**Calculated formation energy, minimum optical phonon frequency and electronic permittivity of crystals that contain nitrogen**

We report calculated formation energy, minimum optical phonon frequency and electronic permittivity for 10 crystals that contain nitrogen. Calculations used PBEsol in ABINIT.

| crystal | formation energy (eV/atom) | min. optical phonon at Γ (cm⁻¹) | electronic relative permittivity |
|---|---|---|---|
| GaN (wurtzite) | -0.63 | 136.58 | 5.9 |
| ScInN2 (P-4m2) | -0.87 | 159.92 | 6.9 |
| AlN (NiAs type) | -1.26 | 205.16 | 5.2 |
| ScInN2 (R-3m) | -0.95 | 132.03 | 9.1 |
| YAlN2 (P3m1) | -1.35 | 169.89 | 6.2 |
| SrMg2N2 (P4mm) | -0.71 | 56.13 | 5.7 |
| YScN2 (P3m1) | -1.80 | 225.12 | 7.2 |
| B3PN2 (I-4m2) | -0.62 | 349.86 | 8.0 |
| ScAlGaN3 (P3m1) | -1.18 | 134.08 | 8.0 |
| AlGaB2N4 (Cm) | -0.88 | 188.18 | 5.1 |

No correlation between electronic permittivity and minimum optical phonon frequency can be identified from these values. The 4 crystals that contain scandium have a mean electronic permittivity of 7.8, against 6.0 for the remainder.